### Computed density of states near the Fermi level and defect formation energy for point defects in crystals that contain tungsten

We calculated the density of states near the Fermi level and defect formation energy of 18 point defects in crystals that contain tungsten with PBEsol, using VASP 6.6.1, and collected the results in this table.

```json
[
  {"crystal": "TiW", "crystal structure": "CsCl type", "defect": "W vacancy, cell of 31 atoms", "DOS within 0.4 eV of the Fermi level (states/eV per atom)": 1.4, "defect formation energy (eV)": 1.92},
  {"crystal": "WN", "crystal structure": "wurtzite", "defect": "N vacancy, cell of 35 atoms", "DOS within 0.4 eV of the Fermi level (states/eV per atom)": 0.6, "defect formation energy (eV)": 1.23},
  {"crystal": "MgW", "crystal structure": "Cmmm", "defect": "W vacancy, −1.5% biaxial strain in the (001) plane, cell of 35 atoms", "DOS within 0.4 eV of the Fermi level (states/eV per atom)": 0.6, "defect formation energy (eV)": 2.82},
  {"crystal": "WMo3", "crystal structure": "R-3m", "defect": "Mo-on-W antisite, cell of 32 atoms", "DOS within 0.4 eV of the Fermi level (states/eV per atom)": 0.6, "defect formation energy (eV)": 0.01},
  {"crystal": "Zr3W2Si3", "crystal structure": "P6_3/mcm", "defect": "W-on-Zr antisite, cell of 32 atoms", "DOS within 0.4 eV of the Fermi level (states/eV per atom)": 0.6, "defect formation energy (eV)": 1.83},
  {"crystal": "CuPt2W", "crystal structure": "P4/mmm", "defect": "O interstitial, cell of 33 atoms", "DOS within 0.4 eV of the Fermi level (states/eV per atom)": 0.5, "defect formation energy (eV)": 1.52},
  {"crystal": "NbWS4", "crystal structure": "–", "defect": "S vacancy (next to 2 Nb and 1 W), sheet, cell of 35 atoms", "DOS within 0.4 eV of the Fermi level (states/eV per atom)": 0.5, "defect formation energy (eV)": 2.91},
  {"crystal": "TaWSiC", "crystal structure": "C2/m", "defect": "W-on-Si antisite, +1.2% biaxial strain in the (001) plane, cell of 24 atoms", "DOS within 0.4 eV of the Fermi level (states/eV per atom)": 0.4, "defect formation energy (eV)": 2.34},
  {"crystal": "TaWMo2P4", "crystal structure": "Amm2", "defect": "W-on-Mo antisite (site 1 of 2), cell of 24 atoms", "DOS within 0.4 eV of the Fermi level (states/eV per atom)": 0.4, "defect formation energy (eV)": 0.45},
  {"crystal": "NbWSi4", "crystal structure": "Cmmm", "defect": "Si vacancy (next to 3 Nb, 5 Si and 2 W), cell of 35 atoms", "DOS within 0.4 eV of the Fermi level (states/eV per atom)": 0.4, "defect formation energy (eV)": 3.42},
  {"crystal": "HfTi2WO8", "crystal structure": "Cmm2", "defect": "O vacancy (site 3 of 4), cell of 23 atoms", "DOS within 0.4 eV of the Fermi level (states/eV per atom)": 0.3, "defect formation energy (eV)": 5.70},
  {"crystal": "Ti2Al12WMo", "crystal structure": "I4/mmm", "defect": "Mo-on-Ti antisite, cell of 32 atoms", "DOS within 0.4 eV of the Fermi level (states/eV per atom)": 0.3, "defect formation energy (eV)": 0.45},
  {"crystal": "NbW2Si6", "crystal structure": "C222", "defect": "Si-on-W antisite, cell of 36 atoms", "DOS within 0.4 eV of the Fermi level (states/eV per atom)": 0.3, "defect formation energy (eV)": 4.04},
  {"crystal": "TaW2N3", "crystal structure": "R32", "defect": "Ta vacancy, cell of 23 atoms", "DOS within 0.4 eV of the Fermi level (states/eV per atom)": 0.3, "defect formation energy (eV)": -0.02},
  {"crystal": "WMoB4", "crystal structure": "P-3m1", "defect": "B vacancy (site 4 of 4), cell of 47 atoms", "DOS within 0.4 eV of the Fermi level (states/eV per atom)": 0.3, "defect formation energy (eV)": 0.42},
  {"crystal": "TiTaWN3", "crystal structure": "P-6", "defect": "W vacancy, cell of 35 atoms", "DOS within 0.4 eV of the Fermi level (states/eV per atom)": 0.2, "defect formation energy (eV)": 3.28},
  {"crystal": "WB4", "crystal structure": "Immm", "defect": "B vacancy, +1.5% biaxial strain in the (001) plane, cell of 39 atoms", "DOS within 0.4 eV of the Fermi level (states/eV per atom)": 0.2, "defect formation energy (eV)": 2.32},
  {"crystal": "WMoSi4", "crystal structure": "Cmme", "defect": "N interstitial, cell of 37 atoms", "DOS within 0.4 eV of the Fermi level (states/eV per atom)": 0.2, "defect formation energy (eV)": 2.66}
]
```

For this set, the defect formation energy and the density of states near the Fermi level look largely unrelated. The mean defect formation energy is 0.80 eV across the 5 crystals that contain molybdenum, compared with 2.56 eV across the others.

The defects are neutral, and their energies are for atoms exchanged with the pure elements.